For 14 crystals that contain phosphorus I computed the formation energy, volume per atom and band gap with PBE. The calculations were carried out in VASP, and the table summarizes the results. The mean atomic mass is given for reference and comes from the chemical formula, not from any calculation. The band gaps reported here were obtained with PBE, which usually underestimates band gaps compared with experiment.

```
crystal          structure  formation energy (eV/atom)  volume per atom (Å³)  mean atomic mass (u)  band gap (eV)
BaAsP               P6/mmm                      -0.669                27.366                  81.1          0.000
Sc2AlP3              P-6m2                      -0.968                18.372                  35.0          0.000
Lu2Ga2SbAsP2          Pmm2                      -0.472                28.048                  93.5          0.000
TiAlP2               P-4m2                      -0.460                21.546                  34.2          0.000
In2SbP                 R3m                      -0.120                31.307                  95.6          0.000
Al3GaAs3P             Amm2                      -0.479                22.874                  50.8          1.246
TiFeP         half-Heusler                      -0.704                13.735                  44.9          0.000
Ga3InP4                R3m                      -0.348                22.213                  56.0          0.875
Al2AsP                Pmmn                      -0.274                17.441                  40.0          0.000
BeCuP               P4/nmm                      -0.050                12.172                  34.5          0.000
Co2Ni2AsP3            Pmm2                      -0.395                12.734                  50.4          0.000
TiP               P6_3/mmc                      -1.206                15.499                  39.4          0.000
Al5GaAsP5             Pmm2                      -0.567                21.285                  36.2          1.448
AlBiAsP               P3m1                      -0.072                28.402                  85.5          0.000
```

In this set, the volume per atom is largest for In2SbP and smallest for BeCuP, at 31.307 Å³ and 12.172 Å³ respectively. On the whole, the volume per atom rises with the mean atomic mass: where the mean atomic mass is higher, the volume per atom is mostly larger too. An exception is Co2Ni2AsP3: its mean atomic mass of 50.4 u is higher than that of TiAlP2 (34.2 u), but its volume per atom is smaller, 12.734 Å³ compared with 21.546 Å³. The comparison of TiFeP with Sc2AlP3 runs against the tendency too: the mean atomic mass is higher for TiFeP (44.9 u) than for Sc2AlP3 (35.0 u), but the volume per atom of TiFeP (13.735 Å³) is smaller than the 18.372 Å³ I calculate for Sc2AlP3. The crystals TiAlP2 and BeCuP have nearly the same mean atomic mass, 34.2 u and 34.5 u, yet their volumes per atom differ clearly, 21.546 Å³ against 12.172 Å³.